**Crystals of space group I-4m2 that contain phosphorus: elastic constant C44 and lattice parameter a**

The following elastic constant C44 and lattice parameter a values were obtained from SevenNet calculations with SevenNet-l3i5. The set comprised 9 crystals of space group I-4m2 that contain phosphorus.

| crystal | C44 (GPa) | a (Å) |
|---|---|---|
| Ti4PC | 26.9 | 4.5035 |
| In3SbP2 | 28.0 | 4.3482 |
| In3As2P | 29.6 | 4.3190 |
| In3AsP2 | 34.4 | 4.2596 |
| Al3As2P | 45.9 | 3.9952 |
| Al3Ga2In2P7 | 47.9 | 3.9798 |
| Al5In2P7 | 48.8 | 3.9791 |
| AlGa2P3 | 53.0 | 3.8904 |
| Al3P2N | 64.6 | 3.6147 |

The elastic constant C44 ranged from 26.9 GPa for Ti4PC to 64.6 GPa for Al3P2N. The order of the entries by elastic constant C44 was the reverse of their order by lattice parameter a throughout. A mean elastic constant C44 of 52.0 GPa was found for the 5 crystals that contain aluminium, compared with 29.7 GPa for the remainder.